Surface energy and density of states near the Fermi level of films that contain aluminium

Listed here are 14 films that contain aluminium together with their surface energy and density of states near the Fermi level, each obtained from a PBEsol calculation in GPAW 26.7.0.

| crystal | crystal structure | film | surface energy (J/m²) | DOS within 0.2 eV of the Fermi level (states/eV per atom) |
|---|---|---|---|---|
| AlAs(001) | rock salt | 13.1 Å | 0.5 | 0.406 |
| Al2Cu(001) | P2/m | 19.6 Å | 1.1 | 0.335 |
| Al4NiHg(11-20) | R-3m | 8.3 Å | 1.3 | 0.432 |
| AlPt(110) | CsCl type | 4.3 Å | 1.3 | 0.590 |
| YVAl6(100) | I4mm | 8.0 Å | 1.4 | 0.588 |
| MgAl2Cu(001) | Cmcm | 14.1 Å | 1.6 | 0.376 |
| Al3Ir(010) | C2/m | 5.8 Å | 1.7 | 0.447 |
| Al4CuRu(100) | I422 | 11.9 Å | 1.8 | 0.514 |
| AlFeCoNi(110) | P4mm | 4.1 Å | 2.0 | 0.664 |
| AlGaCo2(110) | P4/mmm | 8.0 Å | 2.1 | 0.736 |
| VAl(11-20) | WC type | 8.2 Å | 2.2 | 1.185 |
| Ti2AlCo4Ag(100) | Cmmm | 12.1 Å | 2.5 | 0.616 |
| Al3Ru2(101) | I4/mmm | 6.0 Å | 2.7 | 0.594 |
| TiNbAlC(11-20) | P-3m1 | 6.1 Å | 2.8 | 0.719 |

The density of states near the Fermi level ranges from 0.335 states/eV per atom for Al2Cu(001) to 1.185 states/eV per atom for VAl(11-20). Crystals with a higher surface energy tend to have a higher density of states near the Fermi level as well, though the trend is not strict. Not every pair follows it, however. For Al3Ir(010) the surface energy is 1.7 J/m² and for AlPt(110) it is 1.3 J/m², so Al3Ir(010) has the higher surface energy, but its density of states near the Fermi level of 0.447 states/eV per atom is lower than the 0.590 states/eV per atom found for AlPt(110). Separating out the 3 crystals that contain copper gives a mean density of states near the Fermi level of 0.408 states/eV per atom for that group and 0.634 states/eV per atom for the remainder.